Calculations with PBE in VASP were carried out for 7 crystals that contain oxygen, and the resulting density of states near the Fermi level, Poisson's ratio and Young's modulus are tabulated below.

| crystal | structure | DOS within 0.2 eV of the Fermi level (states/eV per atom) | Poisson's ratio | Young's modulus (GPa) |
|---|---|---|---|---|
| HfWO4 | P4/mmm | 0.8 | 0.322 | 293.0 |
| WSnO4 | P4/mmm | 0.7 | 0.293 | 269.5 |
| ScInO3 | cubic perovskite | 0.5 | 0.360 | 104.1 |
| LaO | rock salt | 0.5 | 0.279 | 166.9 |
| Nb2CO | P3m1 | 0.3 | 0.394 | 121.8 |
| LiInTeO | Pmm2 | 0.3 | 0.337 | 34.4 |
| LiAgO | P4/mmm | 0.1 | 0.311 | 87.7 |

At one end of the range lies HfWO4, whose Young's modulus of 293.0 GPa is the highest in the table. At the other end lies LiInTeO, with 34.4 GPa. The density of states near the Fermi level and the Young's modulus are seen to rise together in most cases, so that crystals with a higher density of states near the Fermi level tend to show a higher Young's modulus. An exception to this is found in ScInO3 and Nb2CO. The density of states near the Fermi level of ScInO3 is higher (0.5 states/eV per atom against 0.3 states/eV per atom), yet its Young's modulus is lower, at 104.1 GPa compared with 121.8 GPa.